Calculated minimum direct gap and effective electron mass of crystals that contain lithium

Calculated minimum direct gap and effective electron mass are given for 11 crystals that contain lithium. The calculations used PBEsol and were run in GPAW 26.7.0. The calculations were performed on structures previously relaxed with PBE. The mean atomic mass requires no calculation beyond the formula of each crystal.

```
crystal	structure	minimum direct gap (eV)	mean atomic mass (u)	electron mass (mₑ)
Li4Y3GaSe8	R3m	0.629	62	0.34
Ba2NaLiAs2	P-62m	0.629	76	0.18
Ba2NaLiP2	P-62m	0.742	61	0.30
LiMgP	Pnma	1.048	21	0.31
Ca2Li2SbAs	P4mm	1.116	48	0.58
Li2CuTeS3I	Cm	1.118	54	0.37
KLi6BiO6	R-3m	1.518	28	0.49
LiPb2IO6	Fm-3m	2.230	64	0.85
Li2BiAsF12	P-1	2.581	33	1.94
Na3Li2Cl5	C2/m	5.125	26	0.42
K5LiF6	P-3m1	5.831	26	0.56
```

The effective electron mass and the minimum direct gap broadly rise together: a larger effective electron mass usually comes with a larger minimum direct gap. The tendency does not hold for Ca2Li2SbAs compared with Na3Li2Cl5. With a larger effective electron mass (0.58 mₑ, against 0.42 mₑ for Na3Li2Cl5), Ca2Li2SbAs has a smaller minimum direct gap, 1.116 eV against 5.125 eV.